# Table of band gap, mean nearest-neighbour distance and electron affinity for films with (11-20) faces that contain oxygen

The band gap, mean nearest-neighbour distance and electron affinity in this table come from PBEsol calculations in the unnamed code and cover 13 films with (11-20) faces that contain oxygen.

```
crystal	crystal structure	film	band gap (eV)	mean nearest-neighbour distance (Å)	electron affinity (eV)
KClO3(11-20)	R3m	17.1 Å	5.11	1.76	1.3
Al2O3(11-20)	R3m	7.5 Å	3.23	1.79	3.5
CoAs2O6(11-20)	P-31m	7.2 Å	0.20	1.82	5.9
MgTiO3(11-20)	R3c	5.1 Å	3.38	1.85	3.3
ZnGeO3(11-20)	R-3	5.0 Å	2.07	1.86	5.0
LiTaO3(11-20)	R3c	5.1 Å	3.93	1.86	2.4
Sc2InCu3O6(11-20)	–	10 Å, In at the surface	0.98	1.87	3.6
RbBrO3(11-20)	R3m	9.2 Å	4.17	1.92	2.5
ScGaO3(11-20)	R3c	5.2 Å	2.94	1.93	3.7
LaAlO3(11-20)	R-3c	8.0 Å	3.77	1.96	2.4
Sc6TeO12(11-20)	R-3	9.2 Å	3.22	1.96	2.1
Mg2ZnO3(11-20)	P-3m1	4.5 Å	0.51	2.03	3.8
Sr2ScBiO6(11-20)	R-3	8.7 Å	1.16	2.10	4.8
```

Of all entries, KClO3(11-20) has the largest band gap, at 5.11 eV, and CoAs2O6(11-20) has the smallest, at 0.20 eV. On the whole, band gap falls as electron affinity rises in this table, with some exceptions. One case against the trend: for RbBrO3(11-20) the electron affinity is 2.5 eV and the band gap is 4.17 eV, for Sc6TeO12(11-20) the electron affinity is 2.1 eV and the band gap is 3.22 eV. The larger electron affinity here comes with the larger band gap.